Effective hole mass, band gap and effective electron mass of crystals of space group P3m1 that contain sulfur

For 6 crystals of space group P3m1 that contain sulfur, the table gives the effective hole mass, band gap and effective electron mass. These values come from calculations with PBE, carried out in CP2K. Before these calculations, the structures had been relaxed with a different method, r2SCAN+D3(BJ). The mean atomic mass comes straight from the formula and is not an outcome of the calculations.

```
crystal	hole mass (mₑ)	band gap (eV)	mean atomic mass (u)	electron mass (mₑ)
WSeS	1.0	0.54	98.3	0.691
SnPbS4	1.0	0.59	75.7	0.378
SiSnS4	0.6	0.90	45.8	0.456
ZrSn2SeS5	0.6	0.70	63.1	0.610
HfSn2SeS5	0.6	0.75	72.8	0.494
TiSnS4	0.2	0.47	49.1	0.865
```

There is an inverse tendency here: a larger band gap usually comes with a smaller effective electron mass. One exception is HfSn2SeS5 compared with SnPbS4. Although the band gap of HfSn2SeS5 is larger, at 0.75 eV against 0.59 eV, its effective electron mass of 0.494 mₑ is larger than the 0.378 mₑ of SnPbS4. The largest effective electron mass in the table belongs to TiSnS4, at 0.865 mₑ, and the smallest to SnPbS4, at 0.378 mₑ.